Table of density of states near the Fermi level and density for crystals that contain tantalum

The table lists density of states near the Fermi level and density for 6 crystals that contain tantalum, calculated with PBE+SOC in VASP.

| crystal | structure | DOS within 0.2 eV of the Fermi level (states/eV per atom) | density (g/cm³) |
|---|---|---|---|
| TaC | WC type | 0.8 | 13.778 |
| Ta3Ag | Cu3Au type | 1.2 | 15.018 |
| TaNbW2 | F-43m | 0.7 | 15.726 |
| TaW2Mo | F-43m | 0.4 | 16.337 |
| TaW3 | Ama2 | 0.6 | 18.171 |
| TaW2 | I4/mmm | 0.4 | 18.270 |

TaW2 has the highest density at 18.270 g/cm³. TaC has the lowest density at 13.778 g/cm³. Density of states near the Fermi level tends to be lower where density is higher. Ta3Ag and TaC go against this: Ta3Ag has the higher density (15.018 g/cm³ against 13.778 g/cm³) but the higher density of states near the Fermi level (1.2 states/eV per atom against 0.8 states/eV per atom).